# Computed elastic constant C13, Young's modulus and elastic constant C33 for crystals that contain arsenic

Here we look at 8 crystals that contain arsenic. For each one, r2SCAN calculations in the unnamed code gave the elastic constant C13, Young's modulus and elastic constant C33 shown in the table.

```
crystal    structure  C13 (GPa)  Young's modulus (GPa)  C33 (GPa)
PtAs       NiAs type     122.52                  65.42        295
Ga3AsN2        I-4m2     103.88                 178.20        173
Al3AsN2        I-4m2     119.82                 188.23        157
AlInAsP         P3m1      36.23                  95.61        151
AlInSbAs        P3m1      27.38                  76.15        120
Ga2In5As7        R3m      32.90                  79.50        118
GaIn6As7          R3      32.40                  78.80        114
In3AsN2        I-4m2      87.20                  88.67        112
```

- Crystals with a higher elastic constant C33 mostly have a higher elastic constant C13 as well.
- An exception is AlInSbAs: its elastic constant C33 is higher than that of In3AsN2 (120 GPa against 112 GPa), yet its elastic constant C13 is lower (27.38 GPa against 87.20 GPa).
- Mean elastic constant C33: 123 GPa for the 5 crystals that contain indium, 208 GPa for all others.